### Change in volume per atom and distance to the site's neighbours for a set of point defects in crystals that contain cadmium

The table below lists the change in volume per atom and distance to the site's neighbours of 14 point defects in crystals that contain cadmium, which we calculate with PBEsol in VASP 6.6.1.

| crystal | crystal structure | defect | change in volume (%) | mean distance to neighbours (Å) |
|---|---|---|---|---|
| MgCd3O4 | P-43m | 16.7% Y | 1.8 | 2.1493 |
| MgZn4CdO6 | P3m1 | 6.25% Mn | 0.3 | 2.0122 |
| In2CdSnAs4 | I-42m | Bi-doped, cell of 32 atoms | 1.2 | 2.7707 |
| Mg6ZnCdO8 | P2/m | 6.25% F | 2.7 | 2.2482 |
| ZnCdO2 | P-4m2 | Mg-doped, cell of 32 atoms | -2.0 | 1.9832 |
| Cd3Hg2Te3Se2 | R3m | 16.7% P | -3.4 | 2.5549 |
| HgCdTe2 | P-4m2 | 25% In | 2.1 | 2.8688 |
| MgZn2CdO4 | Pm | 6.25% N | 0.2 | 2.0561 |
| Mg2CdO3 | C2/m | 8.33% P | 18.5 | 2.5526 |
| CdHgTeSe | R3m | Sb-doped, cell of 28 atoms | 0.9 | 2.7357 |
| MgCdSn2O6 | R3 | 12.5% In | 0.2 | 2.1833 |
| CdZnS2 | P3m1 | Ga-doped, cell of 36 atoms | -0.3 | 2.3697 |
| Ga4CdBi4S | Cm | Hg-doped, cell of 30 atoms | 0.8 | 2.8163 |
| ZnGa4CdO8 | F-43m | Ge-doped, cell of 28 atoms | 1.4 | 1.9536 |

The table shows no clear relation between the distance to the site's neighbours and the change in volume per atom. Splitting the table, we find a mean distance to the site's neighbours of 2.1423 Å for the 8 crystals that contain oxygen and of 2.6860 Å for the rest.